For 11 point defects in crystals that contain nitrogen, I calculated outward shift of the neighbours and maximum shift of a host atom with GFN1-xTB in tblite 0.8.0, and the table collects them.

| crystal | crystal structure | defect | mean outward shift of neighbours (Å) | max. shift of a host atom (Å) |
|---|---|---|---|---|
| HfTi3N4 | P4/mmm | Hf vacancy, cell of 31 atoms | 0.06 | 0.102 |
| TiN | I4/mmm | N vacancy, +0.75% biaxial strain in the (001) plane, cell of 53 atoms | −0.08 | 0.088 |
| B3AsN2 | Imm2 | As-on-B antisite (3-fold site), cell of 30 atoms | 0.42 | 0.609 |
| B2PN | R3m | B vacancy (next to 1 N), cell of 27 atoms | 0.07 | 0.279 |
| B4PN3 | P-43m | P-on-N antisite, cell of 64 atoms | 0.24 | 0.237 |
| Ti3CN2 | P-3m1 | C-on-N antisite, cell of 24 atoms | 0.00 | 0.032 |
| Ti4C3N | R-3m | N-on-C antisite (site 2 of 2), cell of 32 atoms | 0.00 | 0.014 |
| Si5GeN8 | R-3m | Si vacancy (4-fold site), cell of 27 atoms | 0.25 | 0.262 |
| B3PN2 | P3m1 | B vacancy (next to 3 N), cell of 23 atoms | 0.13 | 0.289 |
| B3P2N | Imm2 | B-on-P antisite, cell of 30 atoms | −0.20 | 0.228 |
| Ti2CN | R-3m | Ti vacancy (next to 6 C), cell of 31 atoms | 0.07 | 0.069 |

Crystals with a larger outward shift of the neighbours mostly have a larger maximum shift of a host atom as well, though not in every case. Against the tendency, the Ti vacancy in Ti2CN and the B-on-P antisite in B3P2N stand the other way round in maximum shift of a host atom: the Ti vacancy in Ti2CN has the larger outward shift of the neighbours (0.07 Å vs. −0.20 Å), but a maximum shift of a host atom of 0.069 Å, which is smaller than 0.228 Å.